Crystals that contain lithium compared by band gap, density and formation energy

For 9 crystals that contain lithium we calculated band gap, density and formation energy with LDA, using GPAW, and collected the results in the table.

| crystal | structure | band gap (eV) | density (g/cm³) | formation energy (eV/atom) |
|---|---|---|---|---|
| LiAlO2 | R-3m | 6.62 | 3.5 | -3.04 |
| BaLiF3 | cubic perovskite | 6.58 | 5.6 | -3.73 |
| Li6ZnCl8 | Fm-3m | 4.30 | 2.6 | -1.88 |
| LiTaO3 | P4/mbm | 2.36 | 7.1 | -2.94 |
| LiInO2 | P4_12_12 | 1.76 | 4.9 | -1.89 |
| Li3Al2GaO6 | Cm | 1.44 | 3.3 | -2.49 |
| Li3N | ReO3 type | 0.92 | 1.0 | -0.50 |
| NaLi2Sb | Heusler | 0.65 | 3.6 | -0.63 |
| Li5Zn2 | R-3m | 0.00 | 2.7 | -0.11 |

The formation energy and the band gap tend to move in opposite directions: a higher formation energy usually comes with a smaller band gap. Li6ZnCl8 and Li3Al2GaO6 go against this. The formation energy is -1.88 eV/atom for Li6ZnCl8 and -2.49 eV/atom for Li3Al2GaO6, while the band gap is 4.30 eV for Li6ZnCl8 and 1.44 eV for Li3Al2GaO6, so Li6ZnCl8 has the larger band gap despite its higher formation energy.

The highest formation energy in the table belongs to Li5Zn2, at -0.11 eV/atom. At the other end is BaLiF3, with -3.73 eV/atom. The 4 crystals that contain oxygen have a mean formation energy of -2.59 eV/atom. The others average -1.37 eV/atom.